Calculated lattice parameter a and elastic constant C12 for crystals of the CsCl type

What follows is a table of lattice parameter a and elastic constant C12 for 14 crystals of the CsCl type, all of it calculated with optB88-vdW in CP2K.

```
crystal   a (Å)  C12 (GPa)
HfZn     3.3033        101
YAg      3.6340         56
YAl      3.6066         56
InNi     3.1634        104
InAu     3.5178         63
YIn      3.7594         56
YZn      3.5697         47
ScPt     3.2935        123
RuSi     2.9511        120
CdAg     3.4102         72
TiRu     3.0769        121
YCd      3.7458         51
HfRu     3.2359        110
ZnNi     2.8946        153
```

As a rule of thumb, the elastic constant C12 and the lattice parameter a pull in opposite directions here: where the elastic constant C12 is higher, the lattice parameter a tends to be smaller. The rule does not hold for YIn compared with YZn. Its elastic constant C12 is higher (56 GPa versus 47 GPa), but its lattice parameter a is larger (3.7594 Å versus 3.5697 Å). The largest lattice parameter a in the table belongs to YIn, at 3.7594 Å, and the smallest to ZnNi, at 2.8946 Å.